This table covers 11 crystals of space group R-3m. The longitudinal speed of sound and elastic constant C11 shown for each were calculated with PET-OMAD-S, with UPET as the code.

| crystal | longitudinal speed of sound (km/s) | C11 (GPa) |
|---|---|---|
| K4CdP2 | 3.5 | 29.06 |
| RbLaS2 | 3.8 | 63.12 |
| Ba2NCl | 3.6 | 65.52 |
| CsScSe2 | 3.9 | 71.90 |
| Sn2NCl | 3.8 | 77.69 |
| SiSn3S8 | 4.5 | 79.66 |
| Sr2BN2Cl | 4.5 | 85.21 |
| NaLaS2 | 4.9 | 97.70 |
| Hf5Al2C3 | 5.0 | 279.04 |
| GaInN2 | 6.3 | 321.18 |
| ScGaIn2N4 | 6.6 | 327.13 |

Looking at the longitudinal speed of sound, ScGaIn2N4 comes out on top with 6.6 km/s, and K4CdP2 comes last with 3.5 km/s. There is a tendency for a higher elastic constant C11 to come with a higher longitudinal speed of sound, with some exceptions. The trend does not hold for Ba2NCl and RbLaS2. The elastic constant C11 is 65.52 GPa for Ba2NCl and 63.12 GPa for RbLaS2, while the longitudinal speed of sound is 3.6 km/s for Ba2NCl, which is lower than the 3.8 km/s of RbLaS2.